### Crystals of space group I2_12_12_1: calculated lattice parameter a, band gap and lattice parameter b

The table contains 7 crystals of space group I2_12_12_1. For each crystal it shows the lattice parameter a, band gap and lattice parameter b, calculated with r2SCAN in GPAW 26.7.0.

| crystal | a (Å) | band gap (eV) | b (Å) |
|---|---|---|---|
| CdAsP | 4.59 | 0.83 | 7.624 |
| ZnSiAsP | 5.46 | 1.40 | 5.502 |
| LaTiNO2 | 5.62 | 1.62 | 5.636 |
| ZnSiSbAs | 5.80 | 0.71 | 5.851 |
| CdSiSbAs | 6.06 | 0.51 | 6.187 |
| CdPbAsP | 6.06 | 0.00 | 6.137 |
| HgSiSbAs | 6.09 | 0.00 | 6.191 |

As a rule of thumb for this table, the larger the band gap, the smaller the lattice parameter a. Not every pair of crystals follows it. Compare LaTiNO2 and CdAsP. LaTiNO2 has the larger band gap, 1.62 eV against 0.83 eV. Its lattice parameter a, however, is larger: 5.62 Å against 4.59 Å. Among these crystals, the lattice parameter a ranges from 4.59 Å for CdAsP to 6.09 Å for HgSiSbAs.